Comparison of density and lattice parameter a across crystals of the WC type that contain hafnium

For 6 crystals of the WC type that contain hafnium, the density and lattice parameter a were calculated with r2SCAN in VASP. The results follow. The mean atomic mass is not a computed result. It follows from the chemical formula.

| crystal | density (g/cm³) | a (Å) | mean atomic mass (u) |
|---|---|---|---|
| HfAl | 8.8 | 3.049 | 102.7 |
| HfN | 13.5 | 3.077 | 96.2 |
| ZrHf | 9.8 | 3.219 | 134.9 |
| HfS | 10.3 | 3.387 | 105.3 |
| HfSe | 11.1 | 3.512 | 128.7 |
| HfTe | 10.9 | 3.746 | 153.0 |

A higher mean atomic mass generally goes with a larger lattice parameter a. The trend does not hold for HfAl against HfN. Although HfAl has a higher mean atomic mass, 102.7 u compared with 96.2 u, its lattice parameter a of 3.049 Å is smaller than the 3.077 Å of HfN. In the series HfS 3.387 Å, HfSe 3.512 Å, HfTe 3.746 Å, only one element changes, moving down its group, and the lattice parameter a increases each time. At the two ends of the range in lattice parameter a stand HfTe, with 3.746 Å, and HfAl, with 3.049 Å.